### Crystals with the Heusler structure that contain tin and their calculated elastic constant C12, density and elastic constant C44

We consider 13 crystals with the Heusler structure that contain tin. Their elastic constant C12, density and elastic constant C44 were calculated at the SevenNet-l3i5 level with SevenNet and are listed in the table.

```
crystal  C12 (GPa)  density (g/cm³)  C44 (GPa)
AuPt2Sn     184.07            16.52         37
Ni2PtSn     181.98            12.68         56
Ni2AuSn     151.44            12.10         38
FeRu2Sn     210.86            10.60         79
AgPd2Sn     132.55            10.57         44
Ni2PdSn     145.91            10.04         56
Cu2PdSn     128.13             9.68         39
Ni2AgSn     129.12             9.59         48
Ni2CuSn     161.31             9.35         70
CuAg2Sn     100.11             9.10         23
Cu2AgSn     104.90             9.07         25
MnAg2Sn     101.17             8.60         28
MgNi2Sn     112.11             7.40         50
```

A higher density is mostly accompanied by a higher elastic constant C12 in this set, though not in every case. An example that departs from the trend is AgPd2Sn. Its density of 10.57 g/cm³ lies above the 9.35 g/cm³ of Ni2CuSn, yet its elastic constant C12 is lower: 132.55 GPa against 161.31 GPa. The density ranges from 7.40 g/cm³ for MgNi2Sn to 16.52 g/cm³ for AuPt2Sn.